Crystals of space group P3m1, density of states near the Fermi level and maximum atomic spin moment from calculation

The density of states near the Fermi level and maximum atomic spin moment of 6 crystals of space group P3m1 were calculated with SCAN in VASP 6.6.1 and are tabulated below. The crystal structures were relaxed beforehand with PBE+D3(BJ). Mean atomic masses derive from the formulas, not from the calculations.

```
crystal    DOS within 0.2 eV of the Fermi level (states/eV per atom)  max. spin moment of an atom (μB)  mean atomic mass (u)
VWSe2S2                                                         0.11                             1.001                 76.14
ReWTeS3                                                         0.31                             0.505                 98.97
ReMoTeS3                                                        0.35                             0.510                 84.32
VSbS4                                                           0.53                             1.347                 50.16
TaReSe2S2                                                       0.71                             0.001                 98.20
TaReTeSe3                                                       0.78                             0.000                121.95
```

Among these crystals the maximum atomic spin moment is largest for VSbS4 (1.347 μB) and smallest for TaReTeSe3 (0.000 μB). The maximum atomic spin moment broadly runs against the mean atomic mass: crystals whose mean atomic mass is higher mostly have a smaller maximum atomic spin moment. ReWTeS3 departs from this: its mean atomic mass is higher than that of TaReSe2S2 (98.97 u against 98.20 u), yet its maximum atomic spin moment is larger (0.505 μB against 0.001 μB).